Work function and density of states near the Fermi level of selected films with (110) faces

All values below are calculated results, not measurements: work function and density of states near the Fermi level of 15 films with (110) faces, obtained with PBE using PySCF 2.15.1. All calculations use structures relaxed previously with PBEsol.

| crystal | crystal structure | film | work function (eV) | DOS within 0.2 eV of the Fermi level (states/eV per atom) |
|---|---|---|---|---|
| IrRu(110) | P4/mmm | 9.5 Å | 5.314 | 1.19 |
| Au7Pt2(110) | – | 13 Å, Pt at the surface | 5.205 | 0.59 |
| W(110) | bcc | 8.9 Å | 4.886 | 0.73 |
| Ag2Au7(110) | – | 13 Å, Ag at the surface | 4.213 | 0.27 |
| NbC(110) | rock salt | 12.6 Å | 3.897 | 0.44 |
| Ta(110) | – | 14 Å, Ta at the surface | 4.954 | 1.24 |
| Au(110) | bcc | 6.9 Å | 5.159 | 0.29 |
| Ta2Au(110) | – | 14 Å, Au at the surface | 4.375 | 1.00 |
| HfW(110) | CsCl type | 11.6 Å | 4.320 | 1.37 |
| CdAgSb(110) | half-Heusler | 6.9 Å | 4.455 | 0.40 |
| AgW2(110) | – | 13 Å, Ag at the surface | 4.441 | 0.63 |
| RuSi(110) | CsCl type | 12.4 Å | 5.114 | 0.28 |
| TiOs(110) | CsCl type | 6.5 Å | 4.569 | 0.82 |
| Ti2HgSn(110) | Pmmm | 4.8 Å | 4.213 | 1.22 |
| LaSb(110) | rock salt | 6.8 Å | 3.502 | 0.54 |

In this set, density of states near the Fermi level does not follow work function in any clear way. W(110) and Ta(110) have nearly the same work function (4.886 eV and 4.954 eV) but clearly different density of states near the Fermi level (0.73 states/eV per atom and 1.24 states/eV per atom).